The values of lattice parameter a, minimum optical phonon frequency and maximum zone-centre phonon frequency without LO shift in this table are calculated, not measured. They come from PET-OMat-S runs in UPET for 12 crystals of the NiAs type.

```
crystal  a (Å)  min. optical phonon at Γ (cm⁻¹)  max. phonon at Γ, no LO shift (cm⁻¹)
CrN      2.722                          -123.87                                 646.4
HfN      3.155                           120.71                                 631.2
AlAs     3.757                           140.11                                 325.3
ZnCo     2.605                            89.12                                 266.6
TiSe     3.437                           165.37                                 259.3
MnSb     4.120                           112.95                                 227.4
TiBi     4.283                            97.90                                 207.3
PdS      3.598                            90.61                                 207.3
PdSb     4.126                            77.78                                 180.2
PdTe     4.222                            68.02                                 168.3
FeTe     4.191                            85.83                                 166.9
PdBi     4.304                            74.91                                 155.0
```

Crystals with a higher maximum zone-centre phonon frequency without LO shift mostly have a smaller lattice parameter a. The tendency has exceptions. HfN and ZnCo do not fit the tendency. The maximum zone-centre phonon frequency without LO shift is 631.2 cm⁻¹ for HfN and 266.6 cm⁻¹ for ZnCo. The lattice parameter a is 3.155 Å for HfN and 2.605 Å for ZnCo, so the lattice parameter a of HfN is larger. AlAs and TiSe form a further exception. AlAs has the higher maximum zone-centre phonon frequency without LO shift, 325.3 cm⁻¹ against 259.3 cm⁻¹, yet its lattice parameter a is larger, 3.757 Å against 3.437 Å. The mean lattice parameter a is 4.062 Å for the 4 crystals that contain palladium. It is 3.534 Å for the remaining ones. PdBi has the largest lattice parameter a in the table, at 4.304 Å. ZnCo has the smallest, at 2.605 Å. A negative phonon frequency in this table is to be read as an imaginary one. Where it occurs, this form of the structure is not stable.